This table holds volume per atom and maximum atomic spin moment for 7 crystals of 5 elements. The values come from PBE+D3(BJ) calculations in the unnamed plane-wave code.

```
crystal        structure  volume per atom (Å³)  max. spin moment of an atom (μB)
VMoTe2SeS           P3m1                  20.9                             0.698
TaRe2SnSe3S5        P3m1                  19.8                             0.177
NbVW2Se4S4         P-6m2                  18.7                             0.637
Sr2CdFe2Sb2O8     I4/mmm                  13.9                             2.167
Sr2CaFe2Sb2O8     I4/mmm                  13.8                             2.160
Sr2ZnFe2Sb2O8     I4/mmm                  13.5                             2.309
Sr2MgFe2Sb2O8     I4/mmm                  13.4                             2.234
```

Maximum atomic spin moment and volume per atom mostly move in opposite directions here. One exception: VMoTe2SeS has a larger maximum atomic spin moment than TaRe2SnSe3S5 (0.698 μB against 0.177 μB), while its volume per atom is larger (20.9 Å³ against 19.8 Å³). The maximum atomic spin moment is largest for Sr2ZnFe2Sb2O8 (2.309 μB) and smallest for TaRe2SnSe3S5 (0.177 μB). The maximum atomic spin moment averages 0.504 μB over the 3 crystals that contain sulfur and 2.218 μB over all others.